### Table of maximum zone-centre phonon frequency without LO shift and Young's modulus for crystals of space group P2/m

Calculations with PET-OMAD-S in UPET give the maximum zone-centre phonon frequency without LO shift and Young's modulus of the 8 crystals of space group P2/m shown in the table.

| crystal | max. phonon at Γ, no LO shift (cm⁻¹) | Young's modulus (GPa) |
|---|---|---|
| VW3Si8 | 423.09 | 384.31 |
| TaW3Si8 | 404.84 | 373.90 |
| NbW3Si8 | 401.08 | 367.56 |
| HfW3O8 | 722.72 | 269.20 |
| NbMo3 | 255.33 | 216.21 |
| Zn3Pt4Sn3 | 215.36 | 99.39 |
| Lu4Sb2AsP | 237.21 | 56.11 |
| GePb3 | 160.88 | 22.09 |

In general, the higher the Young's modulus, the higher the maximum zone-centre phonon frequency without LO shift, although the trend is not strict. The trend does not hold for every pair. TaW3Si8 has the higher Young's modulus (373.90 GPa against 269.20 GPa), yet its maximum zone-centre phonon frequency without LO shift is lower than that of HfW3O8 (404.84 cm⁻¹ against 722.72 cm⁻¹). The maximum zone-centre phonon frequency without LO shift ranges from 160.88 cm⁻¹ for GePb3 to 722.72 cm⁻¹ for HfW3O8. The series VW3Si8 423.09 cm⁻¹, NbW3Si8 401.08 cm⁻¹, TaW3Si8 404.84 cm⁻¹ varies only one element down a group of the periodic table. The maximum zone-centre phonon frequency without LO shift does not move consistently in either direction. Of the crystals in the table, 4 contain tungsten. Their mean maximum zone-centre phonon frequency without LO shift is 487.93 cm⁻¹, against 217.19 cm⁻¹ for the others.